Results for crystals that contain strontium: formation energy and band gap

Values of formation energy and band gap were calculated for 13 crystals that contain strontium using r2SCAN in VASP 6.6.1 and are tabulated here. Mean atomic masses are taken from the chemical formulas, not from the calculations. Not every crystal here is known to be makeable. Some exist only on paper, and calculations of this kind do not settle the question.

```
crystal     structure  formation energy (eV/atom)  mean atomic mass (u)  band gap (eV)
Sr2Ni2S5O        Amm2                       -1.11                  46.9           0.00
Sr2ZnPd2         C2/c                       -0.61                  90.7           0.00
Sr2TiVO6       P4/mmm                       -3.28                  37.0           0.00
SrCd        CsCl type                       -0.35                 100.0           0.00
BaSrNi2S6       P-6m2                       -1.06                  53.5           0.00
Sr4Ga2PN         Amm2                       -0.60                  66.9           0.00
SrZnAu5         I-4m2                       -0.45                 162.5           0.00
Sr2AlO4        I4/mmm                       -2.95                  38.0           0.00
BaSr3S6          Imm2                       -1.87                  59.3           1.57
BaSr2Sn3O9      P-3m1                       -2.49                  54.2           1.94
Sr3Ti2SnO9     P4/mmm                       -3.15                  41.4           2.26
Sr2BrN           R-3m                       -1.59                  67.3           2.27
Sr2ZrTiO6        P4mm                       -3.54                  41.0           2.99
```

Crystals with a higher mean atomic mass tend to have a higher formation energy as well, though not without exception. Compare BaSr3S6 and Sr2Ni2S5O: the mean atomic mass is 59.3 u for BaSr3S6 and 46.9 u for Sr2Ni2S5O, so BaSr3S6 has the higher mean atomic mass. Its formation energy is nevertheless lower, at -1.87 eV/atom against -1.11 eV/atom. Splitting the table, the 3 crystals that contain titanium give a mean formation energy of -3.32 eV/atom and the others a mean of -1.31 eV/atom. The formation energy ranges from -3.54 eV/atom for Sr2ZrTiO6 to -0.35 eV/atom for SrCd. The mean atomic mass is almost equal for BaSrNi2S6 and BaSr2Sn3O9, at 53.5 u and 54.2 u. Their formation energy differs clearly, with -1.06 eV/atom against -2.49 eV/atom.